For 8 crystals that contain niobium, the table lists formation energy and volume per atom. These are calculated values, obtained with PBEsol in VASP. I worked out the mean atomic mass from each formula, so it isn't a product of the calculations.

| crystal | structure | mean atomic mass (u) | formation energy (eV/atom) | volume per atom (Å³) |
|---|---|---|---|---|
| Ti4NbN5 | R-3m | 35 | −1.81 | 9.55 |
| TaNbC | P2/m | 95 | −0.61 | 13.72 |
| Sr2NbSnO6 | P4/m | 48 | −2.61 | 13.47 |
| TiNb2Mo3N6 | P3m1 | 50 | −1.01 | 10.01 |
| HfNb3N4 | Imm2 | 64 | −1.50 | 10.63 |
| TiTa2NbO8 | Immm | 53 | −2.80 | 11.40 |
| HfTa2Nb3C6 | Cm | 74 | −0.73 | 11.17 |
| Nb6AlPt | Pm-3 | 97 | −0.33 | 16.89 |

There is a general tendency for the mean atomic mass to be higher where the volume per atom is larger. Take Sr2NbSnO6 and HfNb3N4, which do not fit: the volume per atom of Sr2NbSnO6 is larger (13.47 Å³, against 10.63 Å³ for HfNb3N4), whilst its mean atomic mass is lower (48 u, against 64 u). Split the table into the 3 crystals that contain nitrogen and the rest, and the mean volume per atom is 10.06 Å³ in the first group and 13.33 Å³ in the second.